### Crystals that contain selenium: density and mean nearest-neighbour distance

For 15 crystals that contain selenium, the density and mean nearest-neighbour distance were computed with PET-OMAD-S, using UPET. The results are given in the table. Keep in mind that the mean atomic mass is taken from the formula and is not an outcome of the calculations.

| crystal | structure | mean atomic mass (u) | density (g/cm³) | mean nearest-neighbour distance (Å) |
|---|---|---|---|---|
| VMoSe5 | I4mm | 77.39 | 3.735 | 2.31 |
| GaSe | NiAs type | 74.35 | 6.007 | 2.74 |
| CsNaSe | half-Heusler | 78.29 | 3.356 | 3.35 |
| TiPbSe3 | P4mm | 98.40 | 6.233 | 2.52 |
| Ca3NiReSe7 | I4mm | 76.49 | 5.619 | 2.57 |
| MgPbTeSe | P3m1 | 109.52 | 5.279 | 2.77 |
| GeSe | rock salt | 75.80 | 5.855 | 2.78 |
| ZnIn2Se4 | I-4 | 87.27 | 5.479 | 2.50 |
| CaSn3Se2S2 | P4/mmm | 77.28 | 5.172 | 2.92 |
| CaSeO4 | I4_1/a | 30.51 | 4.126 | 1.79 |
| MgHgSe2 | R3m | 95.71 | 5.792 | 2.60 |
| Cd3TeSe2 | Cmc2_1 | 103.80 | 5.732 | 2.66 |
| Ag2Se | antifluorite | 98.24 | 7.879 | 2.72 |
| SnPb4Se2S3 | I4/mmm | 120.16 | 7.547 | 2.93 |
| Cd4Te3Se | Pm | 113.93 | 5.794 | 2.72 |

The mean atomic mass and the mean nearest-neighbour distance do not appear to be related in any clear way for these crystals. Of all the crystals listed, CsNaSe has the largest mean nearest-neighbour distance, at 3.35 Å. The smallest value belongs to CaSeO4, at 1.79 Å. Although the mean atomic mass of VMoSe5 (77.39 u) is close to that of CsNaSe (78.29 u), their mean nearest-neighbour distances differ clearly, at 2.31 Å and 3.35 Å.